The table below lists the surface energy, ionisation energy, minimum direct gap and electron affinity of 11 films that contain zinc, calculated with PBEsol in Quantum ESPRESSO.

```
crystal          crystal structure   film  surface energy (J/m²)  ionisation energy (eV)  minimum direct gap (eV)  electron affinity (eV)
VZn2BAs4(100)                  I-4  5.3 Å                  0.602                    4.82                    0.376                    4.55
ZnS(10-10)                  P6_3mc  4.4 Å                  0.878                    4.94                    0.773                    4.17
ZnCd2Hg2S5(100)               Imm2  8.1 Å                  0.342                    5.71                    1.127                    4.58
ZnGeN2(010)                 P2_1/c  6.4 Å                  1.397                    5.83                    1.592                    4.29
ZnCd2Te3(11-20)               P3m1  6.7 Å                  0.287                    5.24                    1.603                    3.68
MgZn3O4(11-20)                 R3m  6.5 Å                  1.115                    5.81                    1.694                    4.11
MgZnHgS3(11-20)               P3m1  6.0 Å                  0.444                    5.93                    1.941                    3.98
MgZnO2(11-20)                  R3m  4.8 Å                  1.248                    5.58                    2.065                    3.51
MgZn2CdTe4(010)                 Cm  4.4 Å                  0.270                    5.49                    2.366                    3.13
MgZn3S4(100)                Pmn2_1  5.7 Å                  0.530                    6.17                    2.872                    3.30
Mg5ZnO6(010)                  Cmmm  6.3 Å                  0.980                    4.44                    3.321                    2.12
```

The minimum direct gap ranges from 0.376 eV for VZn2BAs4(100) to 3.321 eV for Mg5ZnO6(010). A larger minimum direct gap generally goes together with a smaller electron affinity in this table. ZnCd2Hg2S5(100) and VZn2BAs4(100) run against this tendency. ZnCd2Hg2S5(100) has the larger minimum direct gap of the two (1.127 eV against 0.376 eV), yet its electron affinity is larger (4.58 eV against 4.55 eV).